### Computed band gaps of crystals of space group C2/m that contain sulfur

For 14 crystals of space group C2/m that contain sulfur, the band gaps given below were computed with VASP at the HSE06+D3(BJ) level. Prior to these calculations, all structures had been relaxed using r2SCAN+D3(BJ). Unlike the other columns, the mean atomic mass is determined by the formula alone and not by the calculations.

| crystal | mean atomic mass (u) | band gap (eV) |
|---|---|---|
| S | 32.06 | 1.34 |
| ZrSi3S8 | 36.00 | 1.02 |
| Ti2VTe2S4 | 58.90 | 0.00 |
| GaInS2 | 62.17 | 2.07 |
| Zr4HfPtS12 | 62.40 | 1.73 |
| TiSn2Se2S4 | 63.50 | 0.65 |
| ZrSn2Se2S4 | 68.31 | 1.02 |
| TiSn2Te2S4 | 74.30 | 0.00 |
| ZrHf4S10 | 75.05 | 1.78 |
| Sb2AsS2 | 76.51 | 0.60 |
| HfSn2Se2S4 | 78.01 | 1.11 |
| Hf2VTe2S4 | 87.93 | 0.00 |
| WSeS | 98.29 | 1.51 |
| W2TeS3 | 98.58 | 1.16 |

For TiSn2Se2S4 0.65 eV, ZrSn2Se2S4 1.02 eV, HfSn2Se2S4 1.11 eV, the band gap increases consistently as the varied element moves down its group. The present results reveal no clear association between mean atomic mass and band gap. The 3 crystals that contain titanium have a mean band gap of 0.22 eV, compared with 1.21 eV for the remaining entries.